Density of states near the Fermi level, maximum shift of a host atom and outward shift of the neighbours of point defects in crystals that contain rhenium

We look at the density of states near the Fermi level, maximum shift of a host atom and outward shift of the neighbours of 12 point defects in crystals that contain rhenium. The numbers are calculated, not measured. The method is PBEsol, and the program is VASP.

| crystal | crystal structure | defect | DOS within 0.4 eV of the Fermi level (states/eV per atom) | max. shift of a host atom (Å) | mean outward shift of neighbours (Å) |
|---|---|---|---|---|---|
| Re3MoO12 | P4/mmm | Mo-on-Re antisite (site 2 of 2), cell of 32 atoms | 0.19 | 0.013 | 0.01 |
| IrRe3 | I4/mmm | Ir-on-Re antisite (site 1 of 2), cell of 32 atoms | 0.78 | 0.017 | 0.00 |
| ReTcO6 | P4/mmm | Re-on-Tc antisite, cell of 32 atoms | 0.24 | 0.021 | 0.00 |
| Ti2ReB2 | P4/mbm | Re-on-Ti antisite, cell of 30 atoms | 0.29 | 0.024 | −0.01 |
| Re2W | P-3m1 | W-on-Re antisite (next to 9 Re and 3 W), cell of 24 atoms | 0.84 | 0.032 | 0.02 |
| RuRe | R-3m | Re vacancy, cell of 31 atoms | 0.99 | 0.058 | −0.05 |
| AlRe2 | I4/mmm | Re vacancy, cell of 26 atoms | 0.48 | 0.087 | −0.03 |
| ReO3 | ReO3 type | Re vacancy, cell of 31 atoms | 0.42 | 0.100 | 0.10 |
| ReW2O9 | Cmmm | O vacancy (site 4 of 4), cell of 23 atoms | 0.38 | 0.203 | 0.09 |
| VReB4 | P-6m2 | B vacancy (site 1 of 2), cell of 23 atoms | 0.35 | 0.265 | 0.25 |
| ReMoS4 | – | S vacancy (next to 2 Mo and 1 Re), sheet, cell of 35 atoms | 0.33 | 0.278 | 0.10 |
| ReWO6 | Cmmm | O vacancy (site 6 of 6), cell of 23 atoms | 0.27 | 0.291 | 0.12 |

- The outward shift of the neighbours and the maximum shift of a host atom tend to go together. A larger outward shift of the neighbours mostly comes with a larger maximum shift of a host atom.
- One exception is the Mo-on-Re antisite in Re3MoO12 against the Re vacancy in RuRe. The Mo-on-Re antisite in Re3MoO12 has the larger outward shift of the neighbours (0.01 Å against −0.05 Å). Yet its maximum shift of a host atom is smaller: 0.013 Å against 0.058 Å.
- The Ir-on-Re antisite in IrRe3 and the Re vacancy in AlRe2 give another counterexample. Here the Ir-on-Re antisite in IrRe3 has a larger outward shift of the neighbours than the Re vacancy in AlRe2, at 0.00 Å versus −0.03 Å. But the maximum shift of a host atom of the Ir-on-Re antisite in IrRe3 is smaller, at 0.017 Å versus 0.087 Å.